**Crystals that contain beryllium: band gap, volume per atom and effective electron mass**

Given below: band gap, volume per atom and effective electron mass of 7 crystals that contain beryllium. All values were calculated with LDA, using the unnamed code.

<table>
<tr><th>crystal</th><th>structure</th><th>band gap (eV)</th><th>volume per atom (Å³)</th><th>electron mass (mₑ)</th></tr>
<tr><td>Be5CdO6</td><td>Cm</td><td>2.472</td><td>8.070</td><td>0.587</td></tr>
<tr><td>ZnBe5O6</td><td>Cm</td><td>4.594</td><td>7.373</td><td>0.575</td></tr>
<tr><td>Zn3BeCd4S8</td><td>Pm</td><td>1.481</td><td>20.373</td><td>0.167</td></tr>
<tr><td>MgZn3Be2Se6</td><td>P31m</td><td>2.064</td><td>20.266</td><td>0.147</td></tr>
<tr><td>Zn3BeCd4Te8</td><td>Pm</td><td>0.937</td><td>29.029</td><td>0.090</td></tr>
<tr><td>Zn3BeCd4Se8</td><td>Pm</td><td>0.811</td><td>23.461</td><td>0.088</td></tr>
<tr><td>Be2Cd2HgTe5</td><td>R3m</td><td>0.496</td><td>28.327</td><td>0.070</td></tr>
</table>

Effective electron mass and band gap mostly rise together: a larger effective electron mass usually means a larger band gap. This does not hold for Be5CdO6 and ZnBe5O6. The effective electron mass of Be5CdO6, 0.587 mₑ, exceeds the 0.575 mₑ of ZnBe5O6, but the band gap of Be5CdO6 is smaller: 2.472 eV against 4.594 eV. Of all entries, ZnBe5O6 has the largest band gap and Be2Cd2HgTe5 the smallest: 4.594 eV and 0.496 eV.